**The maximum atomic spin moment and gap between filled and empty levels of point defects in crystals that contain sodium**

For 10 point defects in crystals that contain sodium we compute the maximum atomic spin moment and gap between filled and empty levels with r2SCAN+rVV10, using the unnamed plane-wave code, and collect the results in the table below. All structures enter these calculations after a prior relaxation with r2SCAN.

| crystal | crystal structure | defect | max. spin moment of an atom (μB) | gap between filled and empty levels (eV) |
|---|---|---|---|---|
| Na2SO4 | Fddd | Cl-doped, cell of 28 atoms | 0.13 | 1.57 |
| Na2H6SeSO10 | P1 | Pb-doped, cell of 40 atoms | 0.24 | 1.54 |
| Na2NiO2 | Immm | Au-doped, cell of 35 atoms | 0.41 | 0.89 |
| Na2Be2O3 | P2_1/c | Hg-doped, cell of 28 atoms | 0.16 | 0.05 |
| Na7Al3O8 | P-1 | Na vacancy (site 4 of 7), cell of 35 atoms | 0.23 | 0.02 |
| NaCrS2 | R-3m | Na vacancy, cell of 27 atoms | 2.79 | 0.00 |
| Na3SbSeS3 | R3m | Mo-doped, cell of 32 atoms | 0.59 | 0.00 |
| ThNa2F6 | P-62m | Na vacancy, cell of 26 atoms | 0.10 | 0.00 |
| Na2Cu2TeO6 | C2/m | Na vacancy, cell of 32 atoms | 0.68 | 0.00 |
| Na2CrO4 | Cmcm | Na vacancy (4-fold site), cell of 27 atoms | 0.09 | 0.00 |

Across the table, the gap between filled and empty levels and the maximum atomic spin moment vary without a recognizable pattern.